Films with (010) faces that contain phosphorus: electron affinity and band gap

The table below lists the electron affinity and band gap of 8 films with (010) faces that contain phosphorus, all calculated with LDA in CP2K 2026.2. Note for reference: the atomic positions and cells were relaxed with PBE before these calculations were run.

```
crystal	crystal structure	film	electron affinity (eV)	band gap (eV)
Ga6As5P(010)	Cm	12.1 Å	4.1	0.9
Al4As3P(010)	Cm	10.0 Å	4.6	0.8
Al2Ga4Sb4AsP(010)	–	9 Å, P at the surface	4.2	0.6
AlTlAsP(010)	Pm	18.7 Å	4.7	0.5
Ga3As2P(010)	Imm2	6.0 Å	4.9	0.4
Al4GaAsP4(010)	Cm	5.9 Å	5.3	0.4
AlGa2P3(010)	Imm2	5.8 Å	5.4	0.4
P2Te3(010)	Pnma	5.8 Å	4.7	0.3
```

Of the crystals listed, AlGa2P3(010) has the largest electron affinity (5.4 eV) and Ga6As5P(010) the smallest (4.1 eV). As a general trend, a crystal with a larger electron affinity tends to have a smaller band gap. One case running against this is Al4GaAsP4(010), whose electron affinity (5.3 eV) exceeds that of P2Te3(010) (4.7 eV) while its band gap (0.4 eV) is larger than that of P2Te3(010) (0.3 eV).